Crystals of two elements: densities of states near the Fermi level

Please find below the densities of states near the Fermi level of 12 crystals of two elements, which I calculated with PBEsol in GPAW. I should add that the mean atomic mass comes from the formula, not from the calculations.

```
crystal   structure  DOS within 0.2 eV of the Fermi level (states/eV per atom)  mean atomic mass (u)
InP         WC type                                                        0.5                    73
ZnCd3    Cu3Au type                                                        0.3                   101
Co3Si      P6_3/mmc                                                        1.1                    51
In2Ag        I4/mmm                                                        0.4                   113
CuS       rock salt                                                        0.5                    48
Ga7Mo         Fm-3m                                                        0.7                    73
VMn       CsCl type                                                        0.4                    53
Ag3Sb    Cu3Au type                                                        0.3                   111
Si5Pb          P3m1                                                        0.2                    58
PdPt3          Pmmm                                                        1.8                   173
FeCo4          C2/m                                                        1.0                    58
Al2Mo5         R-3m                                                        0.6                    76
```

Across these crystals, the density of states near the Fermi level and the mean atomic mass vary without any clear relation to each other. Of the crystals in the table, PdPt3 has the highest density of states near the Fermi level, at 1.8 states/eV per atom, and Si5Pb has the lowest density of states near the Fermi level, at 0.2 states/eV per atom.